Using the unnamed code with r2SCAN+rVV10, we computed distance to the site's neighbours, density of states near the Fermi level and change in volume per atom for 11 point defects in crystals that contain molybdenum. The values follow.

```
crystal,crystal structure,defect,mean distance to neighbours (Å),DOS within 0.4 eV of the Fermi level (states/eV per atom),change in volume (%)
MoSi2,I4/mmm,"Mn-doped, cell of 27 atoms",2.56,0.14,-1.27
Al8NiCuMo2,P4/mmm,"Sn-doped, cell of 24 atoms",2.88,0.18,1.45
TaMoS4,P-6m2,8.33% Sb,2.56,0.22,0.80
NbMo3C2N2,P3m1,"P-doped, cell of 32 atoms",2.33,0.29,2.76
TaWMo2N4,P-6m2,"Mn-doped, cell of 32 atoms",2.24,0.30,0.06
VMoN2,P6_3/mmc,"Ni-doped, cell of 32 atoms",2.14,0.42,0.54
Ti2MoSi2,P4/mbm,"W-doped, cell of 30 atoms",2.56,0.44,-0.10
TaMoC2,P-6m2,"N-doped, cell of 48 atoms",2.22,0.45,-0.25
NbMoS4,Cm,"As-doped, cell of 36 atoms",2.57,0.45,-0.10
RuMo,WC type,"W-doped, cell of 36 atoms",2.73,0.88,0.08
RhMo,R-3m,"Ni-doped, −1% biaxial strain in the (0001) plane, cell of 32 atoms",2.70,0.92,-0.26
```

Of all entries, Sn-doped Al8NiCuMo2 has the largest distance to the site's neighbours, at 2.88 Å, and Ni-doped VMoN2 the smallest, at 2.14 Å. Across these crystals, the distance to the site's neighbours says little about the density of states near the Fermi level. The 3 crystals that contain nitrogen have a mean distance to the site's neighbours of 2.24 Å, the others one of 2.60 Å.